## Calculated density of states near the Fermi level, Fermi velocity, Debye temperature and lattice parameter a for crystals with the rock-salt structure

Listed below are density of states near the Fermi level, Fermi velocity, Debye temperature and lattice parameter a of 6 crystals with the rock-salt structure. All values were calculated with optB88-vdW using SIESTA 5.4.2.

| crystal | DOS within 0.2 eV of the Fermi level (states/eV per atom) | mean Fermi velocity (×10⁵ m/s) | elastic Debye temperature (K) | a (Å) |
|---|---|---|---|---|
| LaS | 0.59 | 6.85 | 304.8 | 5.9068 |
| YS | 0.45 | 8.82 | 373.3 | 5.5328 |
| HfN | 0.31 | 10.77 | 490.0 | 4.5458 |
| ScS | 0.54 | 7.11 | 508.1 | 5.2224 |
| ZrN | 0.34 | 10.03 | 645.6 | 4.6068 |
| TiN | 0.43 | 6.94 | 927.4 | 4.2546 |

Broadly, lattice parameter a falls as Debye temperature rises. ScS and HfN go against this tendency. The Debye temperature of ScS is 508.1 K and that of HfN is 490.0 K, but the lattice parameter a of ScS, 5.2224 Å, is larger than that of HfN, 4.5458 Å. Mean Debye temperature: 395.4 K for the 3 crystals that contain sulfur, 687.7 K for the others. In the series TiN 927.4 K, ZrN 645.6 K, HfN 490.0 K, one element moves down its group and the Debye temperature falls each time. The highest Debye temperature is that of TiN, at 927.4 K, and the lowest is that of LaS, at 304.8 K.